VASP 6.6.1 calculations at the TPSS level were carried out for 10 crystals that contain tantalum, and the resulting densities of states near the Fermi level are tabulated below. All crystal structures had first been relaxed with r2SCAN before the values were calculated. The column of mean atomic masses is taken from the formulas and does not stem from the calculations.

```
crystal	structure	mean atomic mass (u)	DOS within 0.2 eV of the Fermi level (states/eV per atom)
Ta5W3	P2/m	182	0.77
TaRu	P4/mmm	141	0.99
TaRuN	P4/nmm	99	0.64
HfTa2N3	P-3m1	97	0.36
HfTa2W2C5	Imm2	97	0.40
TaCo3Ru3Mo	P-4m2	95	0.90
TaNbSe8	P422	91	0.25
TaNb3As2P2	Cm	84	0.17
TaVCN	R-3m	64	0.39
TiTaNbC3	P3m1	60	0.32
```

The mean atomic mass is mostly higher where the density of states near the Fermi level is higher. This tendency is not followed by TaCo3Ru3Mo and TaRuN. Although TaCo3Ru3Mo has the higher density of states near the Fermi level (0.90 states/eV per atom against 0.64 states/eV per atom), its mean atomic mass is lower (95 u against 99 u). The tendency is likewise not followed by TaVCN and TaNbSe8. The higher density of states near the Fermi level is found for TaVCN (0.39 states/eV per atom, compared with 0.25 states/eV per atom for TaNbSe8), while the mean atomic mass of TaVCN, 64 u, is lower than that of TaNbSe8, 91 u. Of all entries, the density of states near the Fermi level is highest for TaRu (0.99 states/eV per atom) and lowest for TaNb3As2P2 (0.17 states/eV per atom). The mean density of states near the Fermi level amounts to 0.84 states/eV per atom among the 3 crystals that contain ruthenium and to 0.38 states/eV per atom among the rest.